The maximum atomic spin moment and density of states near the Fermi level of films with (110) faces

The maximum atomic spin moment and density of states near the Fermi level of 12 films with (110) faces are shown below. They were computed with FLEUR at the WC level. All structures were first relaxed with PBE. The values were then calculated on these structures.

| crystal | crystal structure | film | max. spin moment of an atom (μB) | DOS within 0.2 eV of the Fermi level (states/eV per atom) |
|---|---|---|---|---|
| CoSi(110) | CsCl type | 17.7 Å | 0.6 | 0.7 |
| CoPt(110) | P4/mmm | 9.5 Å | 2.1 | 1.4 |
| Co2Pd7(110) | – | 12 Å, Co at the surface | 2.2 | 1.6 |
| LiCoO2(110) | P4/mmm | 8.3 Å | 2.2 | 0.5 |
| FeRu(110) | – | 8 Å, Ru at the surface | 2.5 | 1.3 |
| Fe(110) | – | 10 Å, Fe at the surface | 2.5 | 1.2 |
| TiCrN2(110) | P4/mmm | 8.4 Å | 2.5 | 0.4 |
| FeCo2Pt(110) | – | 8 Å, Pt at the surface | 2.8 | 1.1 |
| FeCo(110) | – | 8 Å, Fe at the surface | 2.9 | 0.7 |
| FeNi(110) | P4/mmm | 8.9 Å | 3.0 | 0.9 |
| MnZn(110) | CsCl type | 8.5 Å | 3.4 | 0.9 |
| MnFeNi(110) | – | 8 Å, Fe at the surface | 3.6 | 1.2 |

No clear link between the maximum atomic spin moment and the density of states near the Fermi level appears in these data. MnFeNi(110) has the largest maximum atomic spin moment in the table (3.6 μB). The smallest belongs to CoSi(110) (0.6 μB).